Using FLEUR at the PBE level, we obtained the minimum direct gaps of 14 crystals that contain scandium, as listed below. The mean atomic mass is not a calculated quantity but follows directly from the chemical formula.

```
crystal        structure  minimum direct gap (eV)  mean atomic mass (u)
Sc5InN6             Cmmm                     0.54                    35
ScPtSb      half-Heusler                     0.63                   121
ScTaPd2Pb2           R3m                     1.00                   142
Sc3Ga2N5            R-3m                     1.11                    34
Sc2CO                R3m                     1.13                    29
ScN             P6_3/mmc                     1.17                    29
Y2Sc2Al3N7          R-3m                     1.30                    32
YSc3InN5             R3m                     1.36                    41
Sc3In2N5            C2/m                     1.41                    43
Sc3AlN4             R-3m                     1.52                    27
ScTlS2          P6_3/mmc                     1.67                    78
ScIn3O6               R3                     2.11                    49
ScAlO3              R-3c                     3.95                    24
La2ScAlO6            R-3                     4.31                    45
```

Within this set, the minimum direct gap shows no evident dependence on the mean atomic mass. Separating the 4 crystals that contain oxygen from the rest gives mean minimum direct gaps of 2.88 eV and 1.17 eV, respectively.